# Calculated change in volume per atom and distance to the site's neighbours of point defects in crystals that contain tin

The table collects the calculated change in volume per atom and distance to the site's neighbours of 9 point defects in crystals that contain tin, obtained with optB86b-vdW as implemented in VASP.

| crystal | crystal structure | defect | change in volume (%) | mean distance to neighbours (Å) |
|---|---|---|---|---|
| Sn | diamond | Te-doped, cell of 32 atoms | 1.698 | 3.0139 |
| SnSb2Te4 | R-3m | Bi-doped, cell of 28 atoms | 0.432 | 3.1704 |
| SnS2 | CdI2 type | Zr-doped, cell of 27 atoms | 0.348 | 2.5926 |
| Si3Ge5Sn3C | P3m1 | 6.67% Al | 0.264 | 2.5009 |
| CuAg5Sn2 | Pm | 20% Au, +0.8% biaxial strain in the (001) plane | 0.137 | 2.9460 |
| ZrNiSn | I-4m2 | Al-doped, −1% biaxial strain in the (001) plane, cell of 24 atoms | −0.212 | 2.5795 |
| SiSn | zinc blende | As-doped, cell of 32 atoms | −0.546 | 2.5112 |
| ScSn2 | I4_1/amd | 25% Hf | −0.665 | 3.2348 |
| GeSn | wurtzite | 25% P | −1.331 | 2.6219 |

The change in volume per atom and the distance to the site's neighbours do not appear to be related in any systematic way here. The largest distance to the site's neighbours in the table is found for ScSn2 with 25% Hf (3.2348 Å), and the smallest distance to the site's neighbours for Si3Ge5Sn3C with 6.67% Al (2.5009 Å).